## Calculated volume per atom and minimum direct gap of crystals of space group P-4m2 that contain tin

The following 7 crystals of space group P-4m2 that contain tin are listed with their volume per atom and minimum direct gap, as calculated with PBE in the program CP2K. The mean atomic mass requires no calculation beyond the formula, so it is not a computed result. PBE usually gives volumes slightly larger than measured, and so densities slightly too low.

```
crystal       volume per atom (Å³)  minimum direct gap (eV)  mean atomic mass (u)
Cs2Sn2Br3Cl3                39.297                      0.9                  84.9
Si5Ge6Sn                    23.198                      0.3                  57.9
Si7Ge8Sn                    22.949                      0.4                  56.0
ZrTiPd2Sn2                  21.222                      0.5                  98.2
ZrSnO4                      12.002                      1.6                  45.7
GeSnO4                      11.346                      0.5                  42.6
TiSnO4                      11.149                      2.2                  38.4
```

The volume per atom ranges from 11.149 Å³ for TiSnO4 to 39.297 Å³ for Cs2Sn2Br3Cl3. Crystals with a higher mean atomic mass tend to have a larger volume per atom as well. One counterexample is ZrTiPd2Sn2, whose mean atomic mass of 98.2 u is higher than that of Si5Ge6Sn (57.9 u), although its volume per atom, 21.222 Å³, is smaller than the 23.198 Å³ of Si5Ge6Sn. Taking the 3 crystals that contain oxygen as a group, their mean volume per atom is 11.499 Å³. The remaining crystals average 26.666 Å³.